**The effective hole mass, band gap and effective electron mass of crystals of four elements**

Calculated effective hole mass, band gap and effective electron mass are given for 14 crystals of four elements. The calculations were done with optPBE-vdW in VASP 6.6.1.

```
crystal      structure  hole mass (mₑ)  band gap (eV)  electron mass (mₑ)
Zn2GaAgSe4       I-42m           0.180          0.537                 0.1
Zn2AlAgSe4       I-42m           0.277          0.943                 0.1
NaZn2AlTe4       I-42m           0.285          1.095                 0.1
ZnAlPSe            R3m           0.315          1.917                 0.1
Zn3Be2Se4S       I-4m2           0.356          1.823                 0.2
Mg4BeCdTe6          Cm           0.439          2.078                 0.2
Mg3Be2CdTe6         Cm           0.418          2.041                 0.2
ScGe2SbTe5        P3m1           0.178          0.457                 0.2
Mg2ZnCdO4         P3m1           1.034          0.852                 0.3
Zn2GaPN4           I-4           1.047          2.260                 0.3
B3SbAsP             Cm           0.256          0.773                 0.3
Mg2GeSnO6           R3           1.967          2.989                 0.3
MgBe4CdTe6          P3           0.377          2.155                 0.6
Y3AgAs2Te2       P-4m2           0.880          0.998                 1.0
```

When the crystals are compared, a larger band gap is usually matched by a larger effective hole mass. Against this tendency, the effective hole mass of ZnAlPSe (0.315 mₑ) is smaller than that of Mg2ZnCdO4 (1.034 mₑ), although ZnAlPSe has a larger band gap (1.917 eV against 0.852 eV). Of all entries, the band gap of Mg2GeSnO6 is largest (2.989 eV). That of ScGe2SbTe5 is smallest (0.457 eV).